### The mean nearest-neighbour distance and density of states near the Fermi level of films that contain titanium

The table below holds the mean nearest-neighbour distance and density of states near the Fermi level of 10 films that contain titanium, obtained from r2SCAN calculations performed in GPAW.

```
crystal           crystal structure                     film  mean nearest-neighbour distance (Å)  DOS within 0.2 eV of the Fermi level (states/eV per atom)
TiTaSi4(110)                   F222                    4.1 Å                                 2.50                                                      0.476
TiMo(010)                      Cmmm                   11.6 Å                                 2.67                                                      1.165
TiGe2(001)                     Fddd                   10.9 Å                                 2.62                                                      0.672
Ti2SiGe(100)                 Pmn2_1                    9.2 Å                                 2.50                                                      0.494
TiCoSiGe(100)                Pmn2_1                    5.7 Å                                 2.38                                                      0.691
TiSi(010)                      Cmmm                   12.3 Å                                 2.64                                                      0.636
TiAl(101)                    P4/mmm                    6.9 Å                                 2.77                                                      1.166
Ti2Al3B10(10-11)                  –  10 Å, Ti at the surface                                 1.90                                                      0.353
TiC(001)                  rock salt                   10.7 Å                                 2.13                                                      0.133
Ti3Ta2(0001)                      –  12 Å, Ta at the surface                                 2.88                                                      1.501
```

A higher density of states near the Fermi level mostly goes with a larger mean nearest-neighbour distance. TiCoSiGe(100) departs from this trend: its density of states near the Fermi level of 0.691 states/eV per atom exceeds the 0.636 states/eV per atom of TiSi(010), yet its mean nearest-neighbour distance of 2.38 Å is smaller than the 2.64 Å of TiSi(010). The highest density of states near the Fermi level belongs to Ti3Ta2(0001) (1.501 states/eV per atom), the lowest to TiC(001) (0.133 states/eV per atom).